Effective electron mass, density and minimum direct gap across a set of crystals of space group P-43m

For this exercise we calculated the effective electron mass, density and minimum direct gap of 6 crystals of space group P-43m with r2SCAN, using VASP 6.6.1, and collected the results in the table.

| crystal | electron mass (mₑ) | density (g/cm³) | minimum direct gap (eV) |
|---|---|---|---|
| Zr3HfSe8 | 0.4 | 6.3 | 0.8 |
| Y2Mg3P4 | 0.4 | 2.6 | 2.1 |
| Y2Mg3Bi4 | 0.4 | 5.4 | 1.7 |
| Y2Mg3Sb4 | 0.4 | 3.8 | 1.8 |
| Y2Mg3As4 | 0.4 | 3.5 | 2.0 |
| Cu4I3Cl | 0.2 | 5.5 | 1.4 |

The density ranges from 2.6 g/cm³ for Y2Mg3P4 to 6.3 g/cm³ for Zr3HfSe8. The density runs strictly against the minimum direct gap here: every pair of crystals is ordered the other way by the two. A clean trend appears in Y2Mg3P4 2.6 g/cm³, Y2Mg3As4 3.5 g/cm³, Y2Mg3Sb4 3.8 g/cm³, Y2Mg3Bi4 5.4 g/cm³: with each step down the group, the density rises.